Static permittivity and formation energy for a set of crystals that contain yttrium

The table lists the static permittivity and formation energy of 16 crystals that contain yttrium. All values were calculated with PBEsol in the unnamed plane-wave code.

| crystal | structure | static relative permittivity | formation energy (eV/atom) |
|---|---|---|---|
| Y3Al3In2N8 | Cm | 44 | -0.9574 |
| YSc2In2N5 | R-3m | 45 | -1.0888 |
| Y3ScGa2N6 | Cm | 15 | -1.2123 |
| Y2ScGaN4 | Pm | 15 | -1.2983 |
| YAlCO | P6_3mc | 19 | -1.6912 |
| LaYSe3 | Pnma | 21 | -1.9506 |
| YIn3O6 | R3 | 14 | -2.1050 |
| Y2ScAg3O6 | C2/m | 12 | -2.3018 |
| YAgO2 | P6_3/mmc | 11 | -2.3076 |
| YCuO2 | R-3m | 11 | -2.4123 |
| Ba2YSbO6 | Fm-3m | 26 | -2.7714 |
| YTa3O9 | Pnma | 39 | -3.0982 |
| YAlO3 | P6_3/mmc | 16 | -3.3175 |
| Y3NbO7 | Pnma | 25 | -3.4187 |
| LuYO3 | Cm | 22 | -3.5683 |
| LuYO3 | C2/m | 21 | -3.5731 |

The 3 crystals that contain indium have a mean static permittivity of 34. The others have a mean of 19. The formation energy shows no clear trend with the static permittivity. Some of these crystals exist only on paper. The calculations do not show whether all of them can be made.